## How crystals of space group P4/mmm compare in band gaps

The band gaps shown for these 6 crystals of space group P4/mmm are calculated values, obtained with evGW0@r2SCAN in VASP. All geometries had first been relaxed with r2SCAN, a different method from the one used here. The mean atomic mass is not a calculated result. It follows directly from the chemical formula.

```json
[
  {"crystal": "Ca2ZrTiO6", "band gap (eV)": 4.087, "mean atomic mass (u)": 31.52},
  {"crystal": "Mg4SiGe", "band gap (eV)": 0.457, "mean atomic mass (u)": 32.99},
  {"crystal": "BaTiAl2O6", "band gap (eV)": 1.534, "mean atomic mass (u)": 33.52},
  {"crystal": "BaZrAl2O6", "band gap (eV)": 3.230, "mean atomic mass (u)": 37.85},
  {"crystal": "BaHfAl2O6", "band gap (eV)": 3.800, "mean atomic mass (u)": 46.58},
  {"crystal": "ZrTiPb2O6", "band gap (eV)": 2.794, "mean atomic mass (u)": 64.95}
]
```

There is no obvious trend linking mean atomic mass to band gap among these crystals. At the top stands Ca2ZrTiO6, whose band gap of 4.087 eV is the largest in the table. At the other end lies Mg4SiGe, at 0.457 eV.

Not all of these crystals are known to be makeable. Calculations like these cannot settle that, and some of the crystals exist only on paper.